**Exercise: volume per atom, formation energy, density and band gap for a set of crystals that contain yttrium**

Using VASP with PBEsol, the volume per atom, formation energy, density and band gap were calculated for each of 15 crystals that contain yttrium, and the table records the results.

```json
[
  {"crystal": "YSc4AlInN7", "structure": "Cm", "volume per atom (Å³)": 11.5, "formation energy (eV/atom)": -1.55, "density (g/cm³)": 5.3, "band gap (eV)": 0.593},
  {"crystal": "YScAlN3", "structure": "Cm", "volume per atom (Å³)": 11.5, "formation energy (eV/atom)": -1.61, "density (g/cm³)": 4.9, "band gap (eV)": 0.389},
  {"crystal": "Y2NiSnO6", "structure": "P4/mmm", "volume per atom (Å³)": 11.9, "formation energy (eV/atom)": -2.14, "density (g/cm³)": 6.3, "band gap (eV)": 0.000},
  {"crystal": "YIn3O6", "structure": "Pm", "volume per atom (Å³)": 12.5, "formation energy (eV/atom)": -2.08, "density (g/cm³)": 7.0, "band gap (eV)": 1.412},
  {"crystal": "YSc2AlN4", "structure": "Pm", "volume per atom (Å³)": 13.4, "formation energy (eV/atom)": -1.66, "density (g/cm³)": 4.1, "band gap (eV)": 1.538},
  {"crystal": "Y2AgAuO4", "structure": "P-6m2", "volume per atom (Å³)": 16.1, "formation energy (eV/atom)": -2.33, "density (g/cm³)": 7.0, "band gap (eV)": 2.415},
  {"crystal": "YInPt2P", "structure": "P4/nmm", "volume per atom (Å³)": 19.1, "formation energy (eV/atom)": -0.78, "density (g/cm³)": 10.8, "band gap (eV)": 0.000},
  {"crystal": "YScP2", "structure": "P4/mmm", "volume per atom (Å³)": 20.2, "formation energy (eV/atom)": -1.56, "density (g/cm³)": 4.0, "band gap (eV)": 0.000},
  {"crystal": "Y3MgN", "structure": "Pm-3m", "volume per atom (Å³)": 22.4, "formation energy (eV/atom)": -0.80, "density (g/cm³)": 4.5, "band gap (eV)": 0.000},
  {"crystal": "LuYCl6", "structure": "P-6", "volume per atom (Å³)": 22.8, "formation energy (eV/atom)": -2.29, "density (g/cm³)": 4.3, "band gap (eV)": 3.875},
  {"crystal": "Y3SiGeF", "structure": "P-4m2", "volume per atom (Å³)": 22.9, "formation energy (eV/atom)": -1.22, "density (g/cm³)": 4.7, "band gap (eV)": 0.000},
  {"crystal": "Y3Mg2Tl", "structure": "P-3m1", "volume per atom (Å³)": 26.2, "formation energy (eV/atom)": -0.25, "density (g/cm³)": 5.5, "band gap (eV)": 0.000},
  {"crystal": "BaCaY2Mg8", "structure": "P3m1", "volume per atom (Å³)": 27.4, "formation energy (eV/atom)": -0.06, "density (g/cm³)": 2.8, "band gap (eV)": 0.000},
  {"crystal": "Y2AsPSe8", "structure": "I-4m2", "volume per atom (Å³)": 27.7, "formation energy (eV/atom)": -0.69, "density (g/cm³)": 4.6, "band gap (eV)": 0.000},
  {"crystal": "YPb2", "structure": "Cmce", "volume per atom (Å³)": 28.2, "formation energy (eV/atom)": -0.35, "density (g/cm³)": 9.9, "band gap (eV)": 0.000}
]
```

For YSc4AlInN7 and YScP2, the formation energy hardly differed (-1.55 eV/atom against -1.56 eV/atom), yet the volume per atom was 11.5 Å³ for the first and 20.2 Å³ for the second. When the crystals were compared by formation energy and by volume per atom, a higher formation energy was mostly matched by a larger volume per atom. Comparing YSc4AlInN7 with LuYCl6 gave a counterexample. The formation energy of YSc4AlInN7, -1.55 eV/atom, was higher than that of LuYCl6, -2.29 eV/atom, whereas its volume per atom, 11.5 Å³, was smaller than the 22.8 Å³ found for LuYCl6. The 3 crystals that contain aluminium had a mean volume per atom of 12.1 Å³, against 21.4 Å³ for the rest.